Here are 9 crystals that contain titanium. We calculated their mean nearest-neighbour distance, density and formation energy with PBEsol, using VASP.

```
crystal,mean nearest-neighbour distance (Å),density (g/cm³),formation energy (eV/atom)
TiVMoN3 (Imm2),2.057,7.1,-1.1613
ZrTiCr2N4 (Pmm2),2.067,6.5,-1.2336
TiMoB3 (Cmcm),1.996,6.4,-0.6703
ZrHfTi2Si4 (Pmm2),2.603,6.2,-0.6071
Zr3TiO8 (Pm-3m),2.140,6.0,-3.3387
Ti3Mn (Cu3Au type),2.778,5.4,0.0919
TiNbAl5Mo (P4/mmm),2.755,4.9,-0.2755
TiAl3 (P4/mmm),2.772,3.3,-0.1776
TiNbO4 (Pmma),1.889,3.2,-2.7933
```

For the formation energy, the two ends are Ti3Mn at 0.0919 eV/atom and Zr3TiO8 at -3.3387 eV/atom. Put the formation energy next to the mean nearest-neighbour distance. Mostly, when one goes up, so does the other. But look at TiMoB3 and Zr3TiO8. TiMoB3 has the higher formation energy, -0.6703 eV/atom against -3.3387 eV/atom. Yet its mean nearest-neighbour distance is smaller: 1.996 Å against 2.140 Å.